This table holds calculated net spin moment per atom and mean nearest-neighbour distance of 9 crystals of space group C2/c. Method: PBEsol, program: GPAW.

```
crystal	net moment per atom (μB)	mean nearest-neighbour distance (Å)
Co5B2	0.726	2.0048
FeTeO4F	0.714	1.8706
FeSO4F	0.714	1.6186
VZnF5	0.286	1.9246
Mn5B2	0.249	2.0415
CaTiCl5	0.143	2.4270
NaNiTe2	0.079	2.6562
KFeTe2	0.000	2.7478
KFeS2	0.000	2.4450
```

Co5B2 and Mn5B2 have nearly the same mean nearest-neighbour distance, 2.0048 Å and 2.0415 Å, but their net spin moment per atom differs clearly: 0.726 μB against 0.249 μB. Where the mean nearest-neighbour distance is larger, the net spin moment per atom is usually smaller. An exception: Co5B2 has a larger mean nearest-neighbour distance than FeTeO4F (2.0048 Å against 1.8706 Å), while its net spin moment per atom is larger (0.726 μB against 0.714 μB). 3 crystals here contain fluorine. Their net spin moment per atom averages 0.571 μB, against 0.199 μB for the others.